### Crystals of two elements and their calculated net spin moments per atom

VASP calculations at the PBEsol level were carried out for 16 crystals of two elements, and the resulting net spin moments per atom are tabulated below. Unlike the other values, the mean atomic mass follows from the chemical formula.

```
crystal   structure  mean atomic mass (u)  net moment per atom (μB)
CrF2         P2_1/c                  30.0                      1.33
FeB            Pnma                  33.3                      0.55
Mn2C         I4/mcm                  40.6                      0.19
V3Al          Pm-3n                  45.0                      0.15
Fe4N           R-3m                  47.5                      1.31
Fe3P            I-4                  49.6                      1.30
VCo2      CdI2 type                  56.3                      0.44
Fe2Ni          Cmcm                  56.8                      1.82
VGe3          Pm-3n                  67.2                      0.38
Co12W          Im-3                  68.5                      1.26
Co11Pd3        P3m1                  69.1                      1.38
HoN       rock salt                  89.5                      2.00
CoRh3    Cu3Au type                  91.9                      0.74
CoRh3          Cmmm                  91.9                      0.58
CrSn2        P6_222                  96.5                      0.81
EuBi3        P4/mmm                 194.7                      0.00
```

Of all entries, the net spin moment per atom is largest for HoN (2.00 μB) and smallest for EuBi3 (0.00 μB). Within this set of crystals, the mean atomic mass shows no evident dependence on the net spin moment per atom.